## A worked example: volume per atom and band gap in crystals that contain chlorine

Each row of the table is one of 18 crystals that contain chlorine, and the columns give the volume per atom and band gap. These values were obtained by calculation with PBE in GPAW.

| crystal | volume per atom (Å³) | band gap (eV) |
|---|---|---|
| CsSr2AsCl2 (P-6m2) | 35.290 | 0.501 |
| CoNiCl2F2 (Cmmm) | 15.248 | 0.238 |
| Rb2ClF (Pma2) | 33.051 | 4.705 |
| Cs2Au2Br3Cl3 (Fmm2) | 35.133 | 0.861 |
| LiCrAsCl (P3m1) | 18.071 | 0.795 |
| K2PdCl6 (Fm-3m) | 27.059 | 1.136 |
| Na4BrCl3 (Pm-3m) | 24.111 | 4.744 |
| Rb2AgBiCl6 (P4/mmm) | 33.480 | 0.000 |
| CuCl (wurtzite) | 20.139 | 0.540 |
| CuAu2Br2Cl (P3m1) | 22.026 | 0.000 |
| Li12IBr2Cl9 (C2/m) | 18.541 | 4.449 |
| Cd2BiCl (P-6m2) | 33.264 | 0.000 |
| Tl5ICl4 (P4/mmm) | 35.468 | 2.160 |
| In2ICl (P4/mmm) | 39.520 | 1.043 |
| Ba4H3Cl4F (I-42m) | 23.901 | 3.769 |
| CsRbSnCl6 (F-43m) | 32.734 | 2.611 |
| Sr2Zr2As3Cl3 (Amm2) | 27.003 | 0.000 |
| InHClF (Pmmm) | 20.404 | 0.000 |

Of all the crystals listed, In2ICl has the largest volume per atom and CoNiCl2F2 the smallest volume per atom, with 39.520 Å³ and 15.248 Å³. For band gap and volume per atom, this table shows no clear relation. Averaged over the 3 crystals that contain caesium, the volume per atom is 34.386 Å³, compared with 26.086 Å³ for the remaining crystals.